### Crystals of space group Pmm2: mean nearest-neighbour distances

In this section we look at 9 crystals of space group Pmm2, whose mean nearest-neighbour distances were calculated with PET-OMat-S in UPET and are given in the table below. We should add that the mean atomic mass does not come from the calculations, since it is fixed by the chemical formula alone.

<table>
<tr><th>crystal</th><th>mean atomic mass (u)</th><th>mean nearest-neighbour distance (Å)</th></tr>
<tr><td>ZrHfTi2O8</td><td>41.12</td><td>1.985</td></tr>
<tr><td>SiGe2C</td><td>46.34</td><td>2.179</td></tr>
<tr><td>Al3InAs2P2</td><td>50.94</td><td>2.446</td></tr>
<tr><td>ZrTiPb2O6</td><td>64.95</td><td>2.045</td></tr>
<tr><td>HfTi2TaSi4</td><td>70.94</td><td>2.605</td></tr>
<tr><td>Co3Ni2Ru3</td><td>74.67</td><td>2.518</td></tr>
<tr><td>InB3Sb4</td><td>79.29</td><td>2.373</td></tr>
<tr><td>Ge5Sn3</td><td>89.91</td><td>2.598</td></tr>
<tr><td>CuAuSb</td><td>127.43</td><td>2.709</td></tr>
</table>

The table suggests that the mean nearest-neighbour distance generally follows the mean atomic mass: crystals whose mean atomic mass is higher mostly have a mean nearest-neighbour distance that is larger too. The tendency does not hold for InB3Sb4 and HfTi2TaSi4. With a higher mean atomic mass (79.29 u against 70.94 u), InB3Sb4 still has a smaller mean nearest-neighbour distance (2.373 Å against 2.605 Å). The mean nearest-neighbour distance is largest for CuAuSb, where it reaches 2.709 Å, and smallest for ZrHfTi2O8, where it comes to 1.985 Å.

Calculations of this kind do not tell us whether all of these crystals can actually be made, and some of them exist only on paper.